**Table: minimum optical phonon frequency, Young's modulus, elastic constant C12 and elastic constant C13 of crystals that contain molybdenum**

The table lists the minimum optical phonon frequency, Young's modulus, elastic constant C12 and elastic constant C13 of 9 crystals that contain molybdenum, calculated with PET-MAD-S 1.6 in UPET.

| crystal | min. optical phonon at Γ (cm⁻¹) | Young's modulus (GPa) | C12 (GPa) | C13 (GPa) |
|---|---|---|---|---|
| W2MoN3 (P-62m) | 30 | 327.89 | 196.9 | 229.73 |
| Mo2SiC (R-3m) | 148 | 192.85 | 131.6 | 247.42 |
| HfMoSiC (R3m) | 151 | 237.32 | 117.3 | 144.96 |
| NbRuMoC (P-6m2) | 53 | 273.98 | 135.1 | 183.90 |
| Hf2NbMoN4 (P-6m2) | 88 | 405.71 | 162.6 | 97.32 |
| Pd3Mo (I4/mmm) | 130 | 204.08 | 170.4 | 146.22 |
| HfMoSiN (R3m) | 124 | 201.15 | 110.2 | 184.62 |
| TaMo2 (P-3m1) | 132 | 215.76 | 116.3 | 128.90 |
| Ti2MoSi2C5 (R3m) | 90 | 241.02 | 108.0 | 110.93 |

In general, a higher Young's modulus goes with a lower minimum optical phonon frequency in this table. One exception is HfMoSiC compared with HfMoSiN. Its Young's modulus of 237.32 GPa exceeds the 201.15 GPa of HfMoSiN, while its minimum optical phonon frequency of 151 cm⁻¹ is higher than the 124 cm⁻¹ of HfMoSiN. HfMoSiC and Ti2MoSi2C5 have nearly the same Young's modulus (237.32 GPa and 241.02 GPa) but clearly different minimum optical phonon frequency (151 cm⁻¹ and 90 cm⁻¹). HfMoSiC shows the highest minimum optical phonon frequency in the table (151 cm⁻¹). The lowest minimum optical phonon frequency belongs to W2MoN3 (30 cm⁻¹). Whether each of these crystals can actually be made is not shown by such calculations, and some exist only on paper.